**Computed minimum direct gap and ionisation energy of films that contain arsenic**

This memo reports minimum direct gap and ionisation energy for 10 films that contain arsenic. All values come from PBEsol+D3(BJ) calculations in SIESTA 5.4.2. Before these runs, PBE relaxes each crystal structure.

\begin{tabular}{lrrrr}
\hline
crystal & crystal structure & film & minimum direct gap (eV) & ionisation energy (eV) \\
\hline
Al3GaAs3P(010) & Cm & 4.0 Å & 2.075 & 5.59 \\
AlAs(110) & zinc blende & 12.2 Å & 1.589 & 5.27 \\
Al3Ga2Sb4As(11-20) & R3m & 4.3 Å & 1.500 & 5.00 \\
AlInAs2(11-20) & R3m & 8.4 Å & 1.341 & 5.12 \\
MgSnAs2(110) & I-42d & 4.3 Å & 1.263 & 5.41 \\
In5As2P3(11-20) & R3m & 8.6 Å & 1.139 & 5.03 \\
B2SbAs(11-20) & P3m1 & 3.6 Å & 1.099 & 5.20 \\
GaInAsP(11-20) & R3m & 12.4 Å & 1.027 & 4.99 \\
GaIn2SbAs2(010) & Imm2 & 6.5 Å & 0.722 & 4.49 \\
Ga3Sb2As(010) & Imm2 & 12.9 Å & 0.388 & 4.50 \\
\hline
\end{tabular}

In general, where the minimum direct gap is larger, the ionisation energy is higher too. Al3Ga2Sb4As(11-20) and B2SbAs(11-20) go the other way. Al3Ga2Sb4As(11-20) has the larger minimum direct gap, 1.500 eV against 1.099 eV, and still its ionisation energy is lower, 5.00 eV against 5.20 eV. Al3GaAs3P(010) has the largest minimum direct gap in the table, at 2.075 eV, and Ga3Sb2As(010) the smallest, at 0.388 eV.